Crystals that contain arsenic: formation energy and effective hole mass

Calculations with r2SCAN+rVV10 in the unnamed plane-wave code gave the formation energy and effective hole mass of 9 crystals that contain arsenic. The table below shows the results. Whether all of these crystals can be made is not shown by such calculations. Some of them exist only on paper.

| crystal | structure | formation energy (eV/atom) | hole mass (mₑ) |
|---|---|---|---|
| TiAsCl | P3m1 | -1.129 | 2.55 |
| B6AsN5 | R32 | -0.755 | 0.45 |
| Al6AsN5 | R32 | -0.821 | 0.37 |
| Ga6AsN5 | R32 | -0.111 | 0.32 |
| Al4As3P | Amm2 | -0.634 | 0.29 |
| Mg2SiGeAs4 | I-4 | -0.377 | 0.25 |
| AlGa2As2P | Pm | -0.517 | 0.21 |
| Al2GaSbAs2 | P3m1 | -0.397 | 0.20 |
| AlGaSbAs | R3m | -0.350 | 0.15 |

The table shows a tendency. The larger the effective hole mass, the lower the formation energy, in most cases. Ga6AsN5 and AlGa2As2P are an exception. Ga6AsN5 has the larger effective hole mass (0.32 mₑ against 0.21 mₑ). Yet its formation energy is higher, at -0.111 eV/atom against -0.517 eV/atom. TiAsCl has the largest effective hole mass in the table (2.55 mₑ). The smallest belongs to AlGaSbAs (0.15 mₑ). In the series B6AsN5 0.45 mₑ, Al6AsN5 0.37 mₑ, Ga6AsN5 0.32 mₑ, one element moves down its group. The effective hole mass falls at each step.